This entry holds the elastic constant C12, formation energy and elastic constant C13 of 7 crystals of space group R3m, as calculated with MACE-MPA-0 in MACE.

| crystal | C12 (GPa) | formation energy (eV/atom) | C13 (GPa) |
|---|---|---|---|
| Ti2Pt2SiGe | 131.57 | -0.902 | 124.22 |
| LaYCO | 85.21 | -1.686 | 83.79 |
| Zn5Te2SeS2 | 32.78 | -0.609 | 27.43 |
| MnCrTe2 | 31.17 | -0.035 | 26.81 |
| Ge4TeSe3 | 22.97 | -0.183 | 25.26 |
| Mg2Zn2Te3Se | 30.54 | -0.716 | 24.84 |
| Si4Ge4PbC | 17.54 | 0.367 | -81.29 |

Si4Ge4PbC has the highest formation energy here, at 0.367 eV/atom, and LaYCO the lowest, at -1.686 eV/atom. There is a tendency for the formation energy to go down as the elastic constant C12 goes up, with some exceptions. Ti2Pt2SiGe and LaYCO go against this tendency. Ti2Pt2SiGe has the higher elastic constant C12 (131.57 GPa against 85.21 GPa), yet its formation energy is higher (-0.902 eV/atom against -1.686 eV/atom).